**Results for point defects in crystals that contain magnesium: change in volume per atom and substitution energy**

Each row is one of 16 point defects in crystals that contain magnesium. The columns hold the change in volume per atom and substitution energy. We calculated them in UPET 0.3.1 with PET-OMat-S.

| crystal | crystal structure | defect | change in volume (%) | substitution energy (eV) |
|---|---|---|---|---|
| Mg2TiSiO6 | R3 | Bi-doped, cell of 40 atoms | 2.9 | 7.6 |
| MgHfAl2O6 | Imm2 | Bi-doped, cell of 40 atoms | 2.9 | 5.0 |
| MgZnO2 | R-3m | Bi-doped, cell of 32 atoms | 6.2 | 3.8 |
| Mg4H7F | Amm2 | Ag-doped, cell of 24 atoms | 2.6 | 3.2 |
| MgTiB2O6 | R-3 | In-doped, cell of 40 atoms | 1.7 | 3.1 |
| MgS | NiAs type | Ag-doped, cell of 36 atoms | 0.7 | 2.8 |
| MgZn4BeSe6 | P3m1 | Sb-doped, cell of 36 atoms | 2.6 | 2.8 |
| Mg2Cd3Se5 | I-4m2 | As-doped, cell of 50 atoms | 0.3 | 1.6 |
| SrMg2Sb2 | P-3m1 | Ag-doped, cell of 30 atoms | -0.5 | 1.1 |
| MgAu | CsCl type | Cu-doped, cell of 32 atoms | -0.8 | 1.0 |
| Mg3P2 | Ia-3 | Te-doped, cell of 40 atoms | 2.0 | 0.4 |
| MgPd2Pt5 | I4/mmm | Ni-doped, cell of 32 atoms | -0.8 | 0.2 |
| MgCu2 | cubic Laves | Ni-doped, cell of 24 atoms | -0.5 | -0.1 |
| Mg2Cd3Te3Se2 | Cm | Br-doped, cell of 30 atoms | 0.4 | -0.2 |
| MgZnCd2O4 | P3m1 | In-doped, cell of 32 atoms | 0.1 | -0.7 |
| MgAl2 | Cmcm | Ni-doped, cell of 36 atoms | 0.0 | -0.9 |

- Compare the change in volume per atom with the substitution energy. On the whole, a larger change in volume per atom comes with a higher substitution energy.
- Br-doped Mg2Cd3Te3Se2 and Ag-doped SrMg2Sb2 break the pattern. Br-doped Mg2Cd3Te3Se2 has the larger change in volume per atom, at 0.4 % against -0.5 %. Its substitution energy, -0.2 eV, is lower than the 1.1 eV of Ag-doped SrMg2Sb2.
- Bi-doped Mg2TiSiO6 has the highest substitution energy in the table, at 7.6 eV. Ni-doped MgAl2 has the lowest substitution energy, at -0.9 eV.
- Among the crystals that contain oxygen, 5 in all, the mean substitution energy is 3.8 eV. Among the others it is 1.1 eV.